Table of density of states near the Fermi level and substitution energy for point defects in crystals that contain tungsten

This page collects the density of states near the Fermi level and substitution energy of 9 point defects in crystals that contain tungsten, as calculated with PBE in SIESTA 5.4.2.

| crystal | crystal structure | defect | DOS within 0.4 eV of the Fermi level (states/eV per atom) | substitution energy (eV) |
|---|---|---|---|---|
| Ti3WC4 | R-3m | Mo-doped, cell of 32 atoms | 0.328 | 1.463 |
| TaNbW2S8 | – | Cl-doped, sheet, cell of 36 atoms | 0.370 | -0.437 |
| Ta3WN4 | P-6m2 | Mo-doped, cell of 32 atoms | 0.246 | -0.504 |
| W2B | I4/mcm | Ti-doped, −2% biaxial strain in the (001) plane, cell of 24 atoms | 0.506 | -1.150 |
| AlWMo2N4 | Cm | S-doped, cell of 24 atoms | 0.380 | -0.857 |
| IrWO4 | Cmmm | Cr-doped, cell of 24 atoms | 0.380 | -0.468 |
| W2C | P-31m | B-doped, cell of 27 atoms | 0.533 | -0.114 |
| TiW7 | P2/m | V-doped, cell of 32 atoms | 0.480 | 0.056 |
| WSi2 | I4/mmm | Ta-doped, cell of 27 atoms | 0.176 | -0.273 |

The density of states near the Fermi level is highest for B-doped W2C and lowest for Ta-doped WSi2, at 0.533 states/eV per atom and 0.176 states/eV per atom respectively. Set against each other, the density of states near the Fermi level and the substitution energy of these crystals show no clear connection. These are neutral defects. Their energies assume that atoms are exchanged with the pure elements.